Mean nearest-neighbour distance, surface energy and band gap of films with (010) faces that contain phosphorus: calculated values

This table collects mean nearest-neighbour distance, surface energy and band gap for 16 films with (010) faces that contain phosphorus, all obtained from r2SCAN calculations in the unnamed plane-wave code.

```
crystal          crystal structure    film  mean nearest-neighbour distance (Å)  surface energy (J/m²)  band gap (eV)
WP2(010)                    Cmc2_1   5.6 Å                               2.3023                  1.478          0.000
Ga2InAsP2(010)                Imm2   6.0 Å                               2.4043                  0.884          0.249
AlGaIn2P4(010)                  Cm   6.1 Å                               2.3920                  0.869          0.896
CdPbAsP(010)                    Cc   8.6 Å                               2.5877                  0.527          0.664
SrCaZn4P4(010)                C2/m   4.0 Å                               2.4517                  0.748          1.952
Pd3P(010)                     Pnma  11.1 Å                               2.3106                  1.331          0.000
Al6SbAs3P2(010)                 Cm  18.2 Å                               2.4072                  0.778          1.674
In5Sb2AsP2(010)                 Cm   4.4 Å                               2.5723                  0.439          1.758
Nb2AsP(010)                   Imm2   6.9 Å                               2.5054                  2.522          0.000
ZnP2(010)                   Pna2_1   7.6 Å                               2.2347                  1.203          0.000
Nb2As3P(010)                    Cm   8.3 Å                               2.5303                  1.706          0.000
HgP4(010)                   P2_1/c  15.6 Å                               2.2560                  0.728          0.694
GaIn2AsP2(010)                  Cc  12.3 Å                               2.4340                  0.687          1.379
Nb4As3P(010)                    Cm   8.5 Å                               2.5209                  2.519          0.000
Al6As5P(010)                    Cm  12.1 Å                               2.4074                  0.865          1.421
NiAsP(010)                  Pca2_1  16.7 Å                               2.2605                  0.879          0.000
```

As a rule, the surface energy is lower for the crystals whose band gap is larger. Al6SbAs3P2(010) departs from the tendency relative to CdPbAsP(010): a larger band gap (1.674 eV against 0.664 eV) with a higher surface energy (0.778 J/m² against 0.527 J/m²). Mean band gap: 0.000 eV for the 3 crystals that contain niobium, 0.822 eV for the rest.